For 10 crystals that contain tellurium I give here the maximum zone-centre phonon frequency without LO shift, mean nearest-neighbour distance and minimum optical phonon frequency. The values come from my own calculations with PBEsol, run in the unnamed plane-wave code.

```
crystal	max. phonon at Γ, no LO shift (cm⁻¹)	mean nearest-neighbour distance (Å)	min. optical phonon at Γ (cm⁻¹)
Tl2CuAgTe4 (I-4)	174.7	2.6554	32.99
ZnCd2Te3 (P3m1)	179.8	2.7180	26.85
ZnCdTeSe (Pmm2)	184.1	2.5612	44.74
Cu2HgGeTeSeS2 (Cm)	317.8	2.3701	31.21
PtTe (WC type)	68.2	2.8041	56.79
MgAg2SnTe4 (I-42m)	246.3	2.7516	28.61
Pd3TeO6 (R3)	444.2	2.0434	94.16
MgZn2Te3 (Cmc2_1)	276.6	2.6517	32.70
RhTe2 (CdI2 type)	197.3	2.6352	117.58
HgCdTe2 (Pmc2_1)	150.5	2.8123	19.32
```

A higher maximum zone-centre phonon frequency without LO shift mostly goes with a smaller mean nearest-neighbour distance in this table. Compare MgAg2SnTe4 and Tl2CuAgTe4. Although the maximum zone-centre phonon frequency without LO shift of MgAg2SnTe4 (246.3 cm⁻¹) is higher than that of Tl2CuAgTe4 (174.7 cm⁻¹), the mean nearest-neighbour distance of MgAg2SnTe4 (2.7516 Å) is larger than that of Tl2CuAgTe4 (2.6554 Å). I also find the tendency broken by MgZn2Te3 and ZnCdTeSe. The maximum zone-centre phonon frequency without LO shift of MgZn2Te3 is higher, 276.6 cm⁻¹ compared with 184.1 cm⁻¹ for ZnCdTeSe, but its mean nearest-neighbour distance is larger, at 2.6517 Å against 2.5612 Å. No crystal here exceeds the mean nearest-neighbour distance of HgCdTe2, which is 2.8123 Å, and none falls below that of Pd3TeO6, which is 2.0434 Å.